# Distance to the site's neighbours and change in volume per atom across aluminium-doped crystals

Below are distance to the site's neighbours and change in volume per atom of 13 aluminium-doped crystals. The values come from PBEsol calculations run in VASP 6.6.1.

```
crystal     crystal structure                      defect  mean distance to neighbours (Å)  change in volume (%)
BN                zinc blende  Al-doped, cell of 54 atoms                             1.75                  2.70
Zn3Cd3TeS5               P3m1  Al-doped, cell of 36 atoms                             2.34                  1.32
HgZnTe2                P6_3mc  Al-doped, cell of 32 atoms                             2.69                  1.09
NbSi3C4                  P3m1  Al-doped, cell of 32 atoms                             1.99                  1.05
Si2GeSnC2                P3m1  Al-doped, cell of 24 atoms                             2.13                  0.99
NiCu                   P4/mmm  Al-doped, cell of 32 atoms                             2.51                  0.83
FeSi                    P2_13  Al-doped, cell of 32 atoms                             2.55                  0.58
Si3Ge3N8                   P3  Al-doped, cell of 28 atoms                             1.85                  0.26
GeFe2O4                spinel  Al-doped, cell of 28 atoms                             1.78                 −0.80
Si7Sn                    Amm2  Al-doped, cell of 32 atoms                             2.41                 −1.14
IrSn2                fluorite  Al-doped, cell of 24 atoms                             2.69                 −1.40
In3TlN4                  P3m1  Al-doped, cell of 32 atoms                             1.96                 −2.29
SnO2                 P4_2/mnm  Al-doped, cell of 24 atoms                             1.95                 −2.79
```

- The largest change in volume per atom in the table belongs to Al-doped BN (2.70 %), the smallest to Al-doped SnO2 (−2.79 %).
- Distance to the site's neighbours and change in volume per atom show no clear relation in this table.
- For the 4 crystals that contain tin, the mean change in volume per atom comes to −1.08 %. The other crystals give 0.53 %.